For 7 crystals that contain selenium, we calculated the density, band gap and mean nearest-neighbour distance with r2SCAN+D3(BJ), using the unnamed plane-wave code. The results are collected in the table below.

\begin{tabular}{lrrrr}
\hline
crystal & structure & density (g/cm³) & band gap (eV) & mean nearest-neighbour distance (Å) \\
\hline
PtWTe2Se2 & P3m1 & 9.4 & 0.00 & 2.603 \\
TiNbSe & P4/nmm & 6.7 & 0.00 & 2.643 \\
ZnHgSeS & R3m & 6.6 & 0.26 & 2.440 \\
NbWSeS3 & Cm & 6.4 & 0.00 & 2.437 \\
Al5GaTl6Se9S3 & P31m & 5.8 & 0.93 & 2.540 \\
ZrSe2 & R-3m & 5.4 & 0.69 & 2.689 \\
Mg2SeS & P-4m2 & 2.8 & 3.53 & 2.479 \\
\hline
\end{tabular}

The band gap and the density largely run against each other here: a larger band gap usually comes with a lower density. One exception is given by ZnHgSeS and NbWSeS3: the band gap is larger for ZnHgSeS (0.26 eV) than for NbWSeS3 (0.00 eV), while the density is higher for ZnHgSeS (6.6 g/cm³) than for NbWSeS3 (6.4 g/cm³).